For 14 crystals of space group C2/m, the mean nearest-neighbour distance and density given here were obtained from calculations with r2SCAN, performed in VASP. Unlike the other quantities, the mean atomic mass is determined by the formula alone and was not calculated.

| crystal | mean nearest-neighbour distance (Å) | mean atomic mass (u) | density (g/cm³) |
|---|---|---|---|
| TiTaC2 | 2.1738 | 63.2 | 9.819 |
| TaNb4N5 | 2.1653 | 62.3 | 9.542 |
| Al3NiPtRu | 2.5494 | 72.6 | 9.198 |
| SnPb5Se3S3 | 2.9914 | 124.0 | 7.431 |
| GeBiSbTe4 | 2.9960 | 130.5 | 7.048 |
| Cd4Te3Se | 2.9253 | 113.9 | 7.006 |
| SnPb3S4 | 2.9414 | 108.6 | 6.896 |
| Sr2ZrHfO6 | 2.1636 | 54.1 | 6.519 |
| GaAlSb2 | 2.8248 | 85.1 | 6.093 |
| Ge4Sn3Se7 | 2.8142 | 85.7 | 5.831 |
| Al2Ni | 2.4766 | 37.6 | 4.707 |
| GaInS3 | 2.3386 | 56.1 | 4.268 |
| BaSi2 | 2.7464 | 64.5 | 4.125 |
| TiNbAl6 | 2.6992 | 37.8 | 4.008 |

The largest mean nearest-neighbour distance in the table belongs to GeBiSbTe4, with 2.9960 Å. The smallest mean nearest-neighbour distance is that of Sr2ZrHfO6, with 2.1636 Å. A higher mean atomic mass is, for the most part, accompanied by a larger mean nearest-neighbour distance. One deviation concerns TiTaC2 and TiNbAl6. The mean atomic mass is higher for TiTaC2, at 63.2 u against 37.8 u, but the mean nearest-neighbour distance of TiTaC2, 2.1738 Å, is smaller than that of TiNbAl6, 2.6992 Å.